We calculated the maximum zone-centre phonon frequency without LO shift and transverse speed of sound of 14 crystals of space group P2/m with MACE-MPA-0, using MACE 0.3.16, and collected the results in the table below. The mean atomic mass needs no calculation of this kind, since the formula fixes it.

```
crystal	max. phonon at Γ, no LO shift (cm⁻¹)	transverse speed of sound (km/s)	mean atomic mass (u)
NaW2S4	376.4	2.22	74
MnFe3	227.0	3.16	56
Ru5Si2Ge	355.8	3.24	79
BaSrSb4O12	664.1	2.89	50
NbMo	236.9	2.66	94
Hf2TiCrN4	495.3	3.16	64
Al6Co2RhRu3	366.6	4.04	57
Fe2NiPt	247.8	2.46	91
Al2CoCu	345.4	3.19	44
Li4FeCuO4	536.8	3.49	21
MgSnPb2Te4	159.0	1.72	133
Nb12AlAgPt2	251.6	2.83	102
Cu3AuSn4	205.4	1.58	108
TiAl8CoNi4	380.5	3.92	40
```

There is a tendency for a higher mean atomic mass to come with a lower transverse speed of sound, with some exceptions. For Ru5Si2Ge against BaSrSb4O12 it works the other way: the higher mean atomic mass belongs to Ru5Si2Ge (79 u against 50 u), but the transverse speed of sound of Ru5Si2Ge is higher (3.24 km/s against 2.89 km/s). If we take only the 3 crystals that contain cobalt, the mean transverse speed of sound is 3.72 km/s. For the rest it is 2.67 km/s. Looking at the transverse speed of sound, Al6Co2RhRu3 comes out on top with 4.04 km/s, and Cu3AuSn4 comes last with 1.58 km/s.